## Table of distance to the site's neighbours and change in volume per atom: arsenic-doped crystals that contain germanium

For 8 arsenic-doped crystals that contain germanium, distance to the site's neighbours and change in volume per atom were calculated with GFN1-xTB, using tblite 0.8.0. The table gives the results.

| crystal | crystal structure | defect | mean distance to neighbours (Å) | change in volume (%) |
|---|---|---|---|---|
| Si3Ge3C2 | R3m | As-doped, cell of 32 atoms | 2.438 | 0.7 |
| Si5Ge2C | R3m | As-doped, cell of 32 atoms | 2.460 | -0.7 |
| SiGe | R-3m | As-doped, −1% biaxial strain in the (0001) plane, cell of 28 atoms | 2.474 | 0.1 |
| SiGe2Sn | I-42d | As-doped, cell of 32 atoms | 2.554 | -0.3 |
| Si3Ge3Sn2 | P3m1 | As-doped, cell of 32 atoms | 2.604 | -0.4 |
| Ge7C | P-43m | As-doped, cell of 32 atoms | 2.612 | 3.3 |
| GeSn4 | C2/m | As-doped, cell of 30 atoms | 2.648 | -1.1 |
| Ge3Sn5 | P-43m | As-doped, cell of 32 atoms | 2.674 | 0.3 |

In this table, distance to the site's neighbours and change in volume per atom show no clear relation. Nearly equal distance to the site's neighbours (2.604 Å for As-doped Si3Ge3Sn2, 2.612 Å for As-doped Ge7C) comes here with clearly different change in volume per atom, -0.4 % against 3.3 %.